The values in this table were calculated, not taken from elsewhere: density of states near the Fermi level and substitution energy for 17 point defects in crystals that contain copper, from PBE runs in CP2K 2026.2.

| crystal | crystal structure | defect | DOS within 0.4 eV of the Fermi level (states/eV per atom) | substitution energy (eV) |
|---|---|---|---|---|
| Ti2CuS4 | spinel | Al-doped, cell of 28 atoms | 0.579 | −0.80 |
| AlNiCu | P3m1 | Pt-doped, cell of 27 atoms | 0.597 | −0.77 |
| LiCuPd2 | Heusler | In-doped, cell of 32 atoms | 0.375 | −0.62 |
| Cr2CuSe4 | spinel | In-doped, cell of 28 atoms | 0.247 | −0.53 |
| TaAl5CuW | P4/mmm | Zn-doped, cell of 32 atoms | 0.298 | −0.52 |
| Hf2CuSb3 | P-4m2 | Zn-doped, cell of 24 atoms | 0.500 | −0.30 |
| Hf2Cu | I4/mmm | Zr-doped, cell of 27 atoms | 0.595 | 0.05 |
| Al2Cu | I4/mcm | Ga-doped, cell of 24 atoms | 0.346 | 0.17 |
| Mg2CuAgSb2 | R3m | Zn-doped, cell of 24 atoms | 0.193 | 0.42 |
| ZnCu5Te2S4 | P3m1 | Bi-doped, cell of 36 atoms | 0.403 | 0.49 |
| InCoCuSb | Pmn2_1 | Hg-doped, cell of 32 atoms | 0.628 | 0.63 |
| Cu3Pt | Cu3Au type | Rh-doped, cell of 32 atoms | 0.525 | 0.66 |
| LuInCu2 | Heusler | Ag-doped, cell of 32 atoms | 0.387 | 0.80 |
| Al4CuRh | I422 | Sn-doped, cell of 24 atoms | 0.422 | 0.84 |
| La2CuO4 | Cmce | Ag-doped, cell of 28 atoms | 0.136 | 1.53 |
| Al4Cu3 | C2/m | B-doped, cell of 35 atoms | 0.321 | 1.66 |
| AlNiCuAg | F-43m | Pb-doped, cell of 32 atoms | 0.417 | 2.06 |

- In this table the density of states near the Fermi level and the substitution energy showed no clear relation.
- Similar density of states near the Fermi level did not mean similar substitution energy here: Sn-doped Al4CuRh and Pb-doped AlNiCuAg had 0.422 states/eV per atom and 0.417 states/eV per atom, but 0.84 eV and 2.06 eV.
- The substitution energy ranged from −0.80 eV for Al-doped Ti2CuS4 up to 2.06 eV for Pb-doped AlNiCuAg.

The defects were neutral, and their energies were for atoms exchanged with the pure elements.